VASP was used with PBE to calculate mean nearest-neighbour distance, formation energy and density. The calculations cover 17 crystals of four elements. The table below gives the results. Unlike the other values, the mean atomic mass requires no calculation. The formula determines it.

| crystal | structure | mean nearest-neighbour distance (Å) | formation energy (eV/atom) | mean atomic mass (u) | density (g/cm³) |
|---|---|---|---|---|---|
| Ba2HfTiO6 | Fm-3m | 2.1940 | -3.262 | 60 | 7.17 |
| Ba3ZrTi2O9 | Amm2 | 2.1350 | -3.150 | 50 | 5.88 |
| HfTi2VO8 | Pmmm | 1.9689 | -2.935 | 38 | 5.67 |
| Sc2PbB2O7 | R32 | 1.6170 | -2.631 | 36 | 3.47 |
| Ta3NbAs4O20 | Pm | 1.7589 | -2.019 | 45 | 4.57 |
| KLiZrS3 | Cmcm | 2.5204 | -1.499 | 39 | 2.87 |
| Ba2TlCuO5 | P4/mmm | 2.2460 | -1.493 | 69 | 7.16 |
| YAl3Ga2N6 | Cm | 1.9428 | -1.006 | 33 | 4.48 |
| Mg2Cd4Se5S | P3m1 | 2.6176 | -0.830 | 77 | 4.54 |
| Nb5MoC3N3 | P3m1 | 2.1907 | -0.692 | 53 | 8.14 |
| Sc2Ga2PN3 | I4/mmm | 2.2531 | -0.657 | 38 | 4.91 |
| TiCo2NiSi2 | Pmn2_1 | 2.3368 | -0.609 | 47 | 6.39 |
| Cd6TeSe2S3 | P31m | 2.6161 | -0.580 | 88 | 5.06 |
| ReMoSbS2 | Pm | 2.4409 | -0.346 | 94 | 8.14 |
| TaNbGaCo3 | P-6m2 | 2.4946 | -0.270 | 87 | 10.87 |
| AlGaIn2Sb4 | P1 | 2.7400 | -0.131 | 102 | 5.08 |
| Si3GeSn2C4 | P3m1 | 2.0402 | 0.270 | 44 | 4.94 |

The mean nearest-neighbour distance ranges from 1.6170 Å for Sc2PbB2O7 to 2.7400 Å for AlGaIn2Sb4. As a rule, the mean nearest-neighbour distance is larger in crystals whose mean atomic mass is higher. The tendency does not hold for every pair. For Ba2HfTiO6, the mean atomic mass is higher than for KLiZrS3 (60 u and 39 u), but the mean nearest-neighbour distance is smaller (2.1940 Å and 2.5204 Å).